The table lists the volume per atom and density of 8 crystals that contain lanthanum, calculated with PBEsol in the unnamed code. Unlike the other columns, the mean atomic mass requires no calculation beyond the formula.

| crystal | structure | mean atomic mass (u) | volume per atom (Å³) | density (g/cm³) |
|---|---|---|---|---|
| LaNbC2 | R-3m | 64.0 | 14.3 | 7.451 |
| La2AuPt3Si2Sn2 | C2 | 135.4 | 20.9 | 10.741 |
| LaYO3 | C2/m | 55.2 | 14.7 | 6.231 |
| La3Ce | Cu3Au type | 139.2 | 30.9 | 7.487 |
| LaCeRu2Sn2 | P-6m2 | 119.8 | 21.8 | 9.107 |
| La2SeO2 | P-3m1 | 77.8 | 20.1 | 6.415 |
| KLaSn2Se6 | P4/mmm | 88.9 | 28.6 | 5.155 |
| KLaHf2Se6 | P4/mmm | 100.9 | 27.1 | 6.187 |

In this set, LaNbC2 has the smallest volume per atom, 14.3 Å³, and La3Ce the largest, 30.9 Å³. The volume per atom and the mean atomic mass tend to rise together: a larger volume per atom usually comes with a higher mean atomic mass. The tendency fails for KLaSn2Se6 and La2AuPt3Si2Sn2. Although KLaSn2Se6 has the larger volume per atom, 28.6 Å³ against 20.9 Å³, its mean atomic mass of 88.9 u is lower than the 135.4 u of La2AuPt3Si2Sn2.